Listed below are 9 crystals that contain copper with their mean nearest-neighbour distance, density and Fermi velocity. These are calculated values, obtained with PBEsol in VASP 6.6.1.

<table>
<tr><th>crystal</th><th>mean nearest-neighbour distance (Å)</th><th>density (g/cm³)</th><th>mean Fermi velocity (×10⁵ m/s)</th></tr>
<tr><td>Cu2BrN (C2)</td><td>1.97</td><td>5.426</td><td>2.14</td></tr>
<tr><td>GaCuSe2 (P3m1)</td><td>2.37</td><td>5.548</td><td>2.61</td></tr>
<tr><td>AlCu2Sn (P-6m2)</td><td>2.48</td><td>6.831</td><td>10.71</td></tr>
<tr><td>AlNiCuAg (F-43m)</td><td>2.57</td><td>8.190</td><td>8.53</td></tr>
<tr><td>AlCuAg (I4mm)</td><td>2.59</td><td>7.772</td><td>11.06</td></tr>
<tr><td>CuBiTe2 (R3m)</td><td>2.68</td><td>6.954</td><td>4.20</td></tr>
<tr><td>CuAgSnBi (P3m1)</td><td>2.69</td><td>9.537</td><td>8.61</td></tr>
<tr><td>CdCuSb (half-Heusler)</td><td>2.71</td><td>8.029</td><td>8.72</td></tr>
<tr><td>Mg2CdCu (Heusler)</td><td>2.84</td><td>5.284</td><td>12.15</td></tr>
</table>

There is a general tendency for the Fermi velocity to be higher where the mean nearest-neighbour distance is larger. An exception can be seen in CuBiTe2, whose mean nearest-neighbour distance (2.68 Å) is larger than that of AlCu2Sn (2.48 Å), while its Fermi velocity (4.20 ×10⁵ m/s) is lower than that of AlCu2Sn (10.71 ×10⁵ m/s). A further exception concerns CuAgSnBi and AlCuAg: CuAgSnBi has the larger mean nearest-neighbour distance of the two (2.69 Å against 2.59 Å), yet its Fermi velocity is lower than that of AlCuAg (8.61 ×10⁵ m/s against 11.06 ×10⁵ m/s). CuBiTe2 and CuAgSnBi have nearly the same mean nearest-neighbour distance (2.68 Å and 2.69 Å) but clearly different values of Fermi velocity (4.20 ×10⁵ m/s and 8.61 ×10⁵ m/s).